## Formation energy, volume per atom, density of states near the Fermi level and density of crystals that contain tungsten

This table covers 6 crystals that contain tungsten. Listed are formation energy, volume per atom, density of states near the Fermi level and density, calculated at the revPBE level with Quantum ESPRESSO 7.5.

\begin{tabular}{lrrrrr}
\hline
crystal & structure & formation energy (eV/atom) & volume per atom (Å³) & DOS within 0.2 eV of the Fermi level (states/eV per atom) & density (g/cm³) \\
\hline
WGe2 & I4/mmm & 0.104 & 15.59 & 0.298 & 11.688 \\
WSi2 & I4/mmm & -0.310 & 13.73 & 0.090 & 9.674 \\
WMo2 & I4/mmm & -0.006 & 16.01 & 0.579 & 12.993 \\
NbWC & P4/nmm & -0.380 & 13.31 & 0.510 & 12.009 \\
NbWCN & P3m1 & -0.329 & 10.90 & 0.260 & 11.528 \\
Nb3AlPtW3 & R3 & -0.155 & 16.72 & 1.246 & 13.062 \\
\hline
\end{tabular}

- The table shows a tendency for volume per atom to be larger where formation energy is higher.
- The tendency does not hold for WGe2 and Nb3AlPtW3. With formation energy values of 0.104 eV/atom and -0.155 eV/atom, the volume per atom of WGe2 is smaller: 15.59 Å³ against 16.72 Å³.
- Of all entries, WGe2 shows the highest formation energy and NbWC the lowest: 0.104 eV/atom against -0.380 eV/atom.

Densities calculated with revPBE are usually slightly too low, because the volumes come out slightly larger than measured.